**Calculated minimum optical phonon frequency, density and mean nearest-neighbour distance for crystals that contain strontium**

This entry records minimum optical phonon frequency, density and mean nearest-neighbour distance of 11 crystals that contain strontium. The values were calculated with r2SCAN, using GPAW 26.7.0. The mean atomic mass was not calculated but followed from the formula.

| crystal | min. optical phonon at Γ (cm⁻¹) | mean atomic mass (u) | density (g/cm³) | mean nearest-neighbour distance (Å) |
|---|---|---|---|---|
| NaSr2SiI (P4mm) | 44.64 | 70.6 | 2.7 | 3.050 |
| SrAl2Si2 (P-3m1) | 112.96 | 39.6 | 2.9 | 2.659 |
| SrAs2C (R-3m) | 78.38 | 62.4 | 3.0 | 2.120 |
| SrC2 (C2/c) | 62.32 | 37.2 | 3.2 | 1.755 |
| SrSi2 (P4_132) | 66.49 | 47.9 | 3.4 | 2.686 |
| SrSi2 (P4_332) | 70.72 | 47.9 | 3.4 | 2.684 |
| SrSi2 (P6/mmm) | -65.63 | 47.9 | 3.5 | 2.696 |
| SrPbPBr (Pmm2) | -30.76 | 101.4 | 4.0 | 2.822 |
| SrScGeH (P-6m2) | 94.63 | 51.6 | 4.1 | 2.472 |
| SrIn2P2 (P6_3/mmc) | 37.07 | 75.8 | 4.8 | 2.724 |
| SrIn2As2 (P6_3/mmc) | 30.64 | 93.4 | 5.5 | 2.804 |

A tendency showed between minimum optical phonon frequency and mean nearest-neighbour distance: as one rose, the other mostly fell. Against this tendency, NaSr2SiI had a higher minimum optical phonon frequency than SrSi2 (P6/mmm) (44.64 cm⁻¹ and -65.63 cm⁻¹) but a larger mean nearest-neighbour distance (3.050 Å and 2.696 Å). Likewise, SrAl2Si2 had a higher minimum optical phonon frequency than SrC2 (112.96 cm⁻¹ against 62.32 cm⁻¹), while the mean nearest-neighbour distance of SrAl2Si2 (2.659 Å) was larger than that of SrC2 (1.755 Å). Where the table showed a negative phonon frequency, that frequency was in fact imaginary, and the structure was not stable in this form.